Listed here are 17 point defects in crystals that contain tantalum with their distance to the site's neighbours, density of states near the Fermi level and change in volume per atom. All values were calculated with rVV10 in the unnamed plane-wave code.

```
crystal        crystal structure                      defect  mean distance to neighbours (Å)  DOS within 0.4 eV of the Fermi level (states/eV per atom)  change in volume (%)
Ta2MoTe2Se4                 P3m1  Sb-doped, cell of 36 atoms                           2.8197                                                       0.64                  −0.4
TaMnTe2Se2                 P-6m2  Ni-doped, cell of 24 atoms                           2.6544                                                       0.58                  −0.7
TaS2                        R-3m   O-doped, cell of 24 atoms                           2.1088                                                       0.49                  −1.5
TaWSe3S                     P3m1  Sb-doped, cell of 24 atoms                           2.7079                                                       0.48                   4.1
Ta2W2TeS7                   P3m1   V-doped, cell of 48 atoms                           2.5492                                                       0.48                   0.0
Ta2W2Te3Se2S3               P3m1                      25% Bi                           3.1419                                                       0.48                   2.9
TaSe2                        R3m                       25% P                           2.4784                                                       0.44                  −3.2
TaW3Te4Se4                  P3m1  Sb-doped, cell of 36 atoms                           2.8036                                                       0.43                  −0.3
Hf4TaTe4S6                 P-3m1   I-doped, cell of 60 atoms                           2.9670                                                       0.39                   0.1
Ta2Sn3Se10                  C2/m  In-doped, cell of 30 atoms                           2.8131                                                       0.34                   0.3
TaMo4Se10                     P1  Sb-doped, cell of 30 atoms                           2.7812                                                       0.30                   3.9
TaWMoS6                     P3m1  Te-doped, cell of 36 atoms                           2.7512                                                       0.26                   2.3
TaNbPdSe6                     Cm   P-doped, cell of 45 atoms                           2.5440                                                       0.25                  −0.1
TaPt3Se4S4                  P3m1  Br-doped, cell of 36 atoms                           2.9043                                                       0.25                   1.0
Hf2TaSnS8                   P3m1  Ti-doped, cell of 48 atoms                           2.4812                                                       0.24                  −0.9
Hf3TaTeSe7                  P3m1  Sb-doped, cell of 48 atoms                           2.8115                                                       0.21                   2.1
TaWO4                      P-6m2   V-doped, cell of 24 atoms                           2.0257                                                       0.19                  −1.8
```

Among these crystals, the highest density of states near the Fermi level belongs to Sb-doped Ta2MoTe2Se4, at 0.64 states/eV per atom, and the lowest to V-doped TaWO4, at 0.19 states/eV per atom. Between distance to the site's neighbours and density of states near the Fermi level, the table shows no evident trend. Split by whether they contain tellurium, the crystals give mean values of density of states near the Fermi level of 0.46 states/eV per atom for the 7 that do and 0.32 states/eV per atom for those that do not. For Sb-doped Ta2MoTe2Se4 and Sb-doped Hf3TaTeSe7, the distance to the site's neighbours is nearly identical (2.8197 Å, 2.8115 Å), while the density of states near the Fermi level is 0.64 states/eV per atom and 0.21 states/eV per atom respectively.